### Crystals that contain manganese compared by net spin moment per atom and degree of spin polarisation near the Fermi level

I ran PBE calculations in Quantum ESPRESSO 7.5 for 7 crystals that contain manganese, and the table collects the resulting net spin moment per atom and degree of spin polarisation near the Fermi level. Unlike the other values, the mean atomic mass comes straight from the chemical formula.

```
crystal,structure,net moment per atom (μB),degree of spin polarisation (%),mean atomic mass (u)
TiMn2BiO6,R3,0.1,100.0,46
MnSe,NiAs type,2.1,11.2,67
Mn3Cu3Sn2,P-6m2,1.0,54.3,74
MnFe4Pd2Pt,Pmmm,2.0,55.6,86
MnNi4Pd2Pt,Pmmm,0.9,63.5,87
MnCo4Pd2Pt,Pmmm,1.5,66.8,87
MnCoNiPt,Pmmm,1.5,20.8,92
```

The highest degree of spin polarisation near the Fermi level in the table belongs to TiMn2BiO6, at 100.0 %, and the lowest to MnSe, at 11.2 %. Crystals with a larger net spin moment per atom mostly turn out to have a lower degree of spin polarisation near the Fermi level. The tendency does not hold for MnFe4Pd2Pt compared with MnCoNiPt. Although the net spin moment per atom of MnFe4Pd2Pt is larger (2.0 μB against 1.5 μB), its degree of spin polarisation near the Fermi level, 55.6 %, is higher than the 20.8 % of MnCoNiPt.